Computed band gap and volume per atom across crystals of four elements

We report here the band gap and volume per atom of 9 crystals of four elements. Each value comes from an r2SCAN calculation run in the unnamed code.

```
crystal              band gap (eV)  volume per atom (Å³)
AlInAg2Te4 (P222_1)            1.0                32.398
CdHgTeS (R3m)                  0.0                30.451
LaZnAuBi2 (P3m1)               0.0                29.870
Nb3CoPd2Ge3 (Amm2)             0.0                15.250
HfMoPC (P3m1)                  0.0                13.743
Ti2TaCo6Pt3 (Pmm2)             0.0                12.660
TaAlPb2O6 (Pmm2)               2.1                12.250
TaNbP2O10 (P4mm)               3.7                12.001
TaMoCN (R3m)                   0.0                10.826
```

- No clear connection between the band gap and the volume per atom can be seen in these data.
- The largest volume per atom in the table belongs to AlInAg2Te4, at 32.398 Å³, and the smallest to TaMoCN, at 10.826 Å³.
- Averaged over the 4 crystals that contain tantalum, the volume per atom is 11.934 Å³. For the remaining crystals the average is 24.342 Å³.